Table contents: maximum zone-centre phonon frequency without LO shift, mean nearest-neighbour distance and density of 6 crystals that contain tin, from MACE-MPA-0 calculations performed with MACE.

```
crystal              max. phonon at Γ, no LO shift (cm⁻¹)  mean nearest-neighbour distance (Å)  density (g/cm³)
Ni3AuSn4 (C2/m)                                     219.9                               2.6048             9.24
Ta3SnTe6 (P6_3/mcm)                                 194.5                               2.8504             7.99
AgAuSn8 (C222)                                      127.0                               2.9058             7.91
CoNiSn8 (C222)                                      182.2                               2.7014             7.72
HfGe2SnO8 (I-4)                                     740.9                               1.8513             7.42
K2MgSnO4 (F-43m)                                    814.3                               2.3675             2.66
```

In most cases the mean nearest-neighbour distance is smaller where the maximum zone-centre phonon frequency without LO shift is higher. Ta3SnTe6 deviates from this trend: its maximum zone-centre phonon frequency without LO shift (194.5 cm⁻¹) exceeds that of CoNiSn8 (182.2 cm⁻¹), yet its mean nearest-neighbour distance (2.8504 Å) is larger than that of CoNiSn8 (2.7014 Å).